Computed change in volume per atom and distance to the site's neighbours for point defects in crystals that contain germanium

This table gives calculated change in volume per atom and distance to the site's neighbours for 9 point defects in crystals that contain germanium. The calculations used PET-MAD-S 1.6 and were run in UPET 0.3.1.

```
crystal,crystal structure,defect,change in volume (%),mean distance to neighbours (Å)
Si3Ge3N8,Pm,12.5% O,0.942,1.837
Si2GeC,Cm,5.56% Ga,0.370,2.081
Si3Ge2,R3m,"B-doped, cell of 30 atoms",-2.778,2.099
Ge,diamond,12.5% B,-11.932,2.141
Si3Ge2C,P3m1,"P-doped, cell of 24 atoms",-1.726,2.273
SiGe2Sn,R3m,"In-doped, cell of 32 atoms",1.713,2.600
Si3Ge5Sn2,Imm2,"Sb-doped, cell of 30 atoms",2.441,2.658
GeSn,zinc blende,12.5% As,0.859,2.735
ThGeTe,I4/mmm,"Cl-doped, cell of 30 atoms",-1.025,3.482
```

The largest change in volume per atom belongs to Sb-doped Si3Ge5Sn2 (2.441 %), the smallest to Ge with 12.5% B (-11.932 %). A trend linking the distance to the site's neighbours to the change in volume per atom cannot be discerned among these values. Separating the 3 crystals that contain tin from the rest gives mean change in volume per atom values of 1.671 % and -2.692 % respectively.